GPAW 26.7.0 was used with PBE to calculate the Poisson's ratio, elastic constant C12 and Debye temperature of 9 crystals that contain arsenic. The table gives the results.

```
crystal	Poisson's ratio	C12 (GPa)	elastic Debye temperature (K)
BaZnAsF (P4/nmm)	0.2956	23	241
K2Ca2SbAs (P4mm)	0.2853	4	194
In2AsP (P3m1)	0.2825	39	256
TiAs (rock salt)	0.2770	38	415
AlIn2As3 (P3m1)	0.2693	36	266
AlInAs2 (P-4m2)	0.2681	24	293
Al4SbAsP2 (P-42m)	0.2584	50	403
Al2AsP (P-4m2)	0.2583	29	447
AlAs (Pa-3)	0.2339	39	390
```

In most pairs of crystals, the one with the higher Poisson's ratio has the lower Debye temperature. TiAs is an exception. Its Poisson's ratio is higher than that of AlInAs2, 0.2770 against 0.2681. Yet its Debye temperature is higher, 415 K against 293 K. Of the crystals listed, 5 contain aluminium. Their Debye temperature averages 360 K, against 276 K for the others.